**Band gaps of crystals of space group P2_1/m**

For this exercise we take 9 crystals of space group P2_1/m and tabulate their band gaps, values that were calculated with LDA using FLEUR. Before these calculations, the structures were relaxed with PBE+D3(BJ), a different method. Only the mean atomic mass does not stem from the calculations, since the formula already determines it.

| crystal | band gap (eV) | mean atomic mass (u) |
|---|---|---|
| InSbTe2Se | 0.000 | 114 |
| HfS3 | 0.834 | 69 |
| In2SeS | 0.545 | 85 |
| WMoSe4 | 0.000 | 99 |
| MoTeSe | 0.000 | 101 |
| Sn2SeS3 | 0.667 | 69 |
| Mo2SeS3 | 0.619 | 61 |
| MoTe2 | 0.000 | 117 |
| CdSnO2 | 0.468 | 66 |

Taking the 4 crystals that contain sulfur as one group, we find a mean band gap of 0.666 eV, and for all other crystals 0.094 eV. If we order the crystals by band gap, the mean atomic mass mostly decreases along the list, so a larger band gap tends to come with a lower mean atomic mass. HfS3 and Mo2SeS3 go against this tendency. HfS3 has the larger band gap (0.834 eV against 0.619 eV), yet its mean atomic mass is higher: 69 u against 61 u.